## Computed mean nearest-neighbour distance, surface energy and density of states near the Fermi level for films with (100) faces

Here are 6 films with (100) faces, each with its mean nearest-neighbour distance, surface energy and density of states near the Fermi level as calculated using PBEsol in VASP.

```
crystal       crystal structure    film  mean nearest-neighbour distance (Å)  surface energy (J/m²)  DOS within 0.2 eV of the Fermi level (states/eV per atom)
LaScGe(100)              I4/mmm   4.3 Å                                2.809                  1.107                                                        1.2
Ir6Ru(100)                 C2/m  12.7 Å                                2.634                  3.603                                                        1.2
HfMoN2(100)                Pnnm   5.0 Å                                2.100                  2.293                                                        0.8
WMo5(100)                  P2/m  10.9 Å                                2.578                  3.328                                                        0.6
TiWO4(100)               Pmn2_1   4.3 Å                                1.839                  1.606                                                        0.4
PdPtSi2(100)             Pmn2_1   8.8 Å                                2.380                  1.684                                                        0.4
```

Where the density of states near the Fermi level is higher, the mean nearest-neighbour distance is usually larger as well. The comparison of HfMoN2(100) with WMo5(100) goes against the trend. With 0.8 states/eV per atom to 0.6 states/eV per atom, HfMoN2(100) has the higher density of states near the Fermi level, but with 2.100 Å to 2.578 Å, its mean nearest-neighbour distance is the smaller of the two.